## The bulk modulus and c-axis Drude plasma energy of crystals of space group P3m1

Here the calculated bulk modulus and c-axis Drude plasma energy are shown for 9 crystals of space group P3m1. The values come from PBEsol calculations carried out in VASP.

```
crystal    bulk modulus (GPa)  c-axis Drude plasma energy (eV)
HfMoC                   224.2                             2.25
AlCuIr                  195.2                             4.96
CoNiPt                  247.5                             5.44
Ga2InAsN2               108.4                             1.34
Ta2NbVC2                250.7                             2.51
Ta3VN2                  276.0                             5.49
NbGaN2                  191.1                             3.85
TaWMoP3                 235.7                             5.19
WMoB                    288.1                             6.40
```

Across most of the table, the crystals with a higher c-axis Drude plasma energy are also the ones with a higher bulk modulus. Ta2NbVC2 and AlCuIr are one counterexample. The c-axis Drude plasma energy of AlCuIr (4.96 eV) is higher than that of Ta2NbVC2 (2.51 eV), but the bulk modulus of AlCuIr (195.2 GPa) is lower than that of Ta2NbVC2 (250.7 GPa). Likewise, NbGaN2 has a higher c-axis Drude plasma energy than HfMoC (3.85 eV and 2.25 eV), while its bulk modulus is lower than that of HfMoC (191.1 GPa and 224.2 GPa). Taken together, the 3 crystals in the table that contain nitrogen have a mean bulk modulus of 191.8 GPa. For the other crystals, the mean is 240.2 GPa.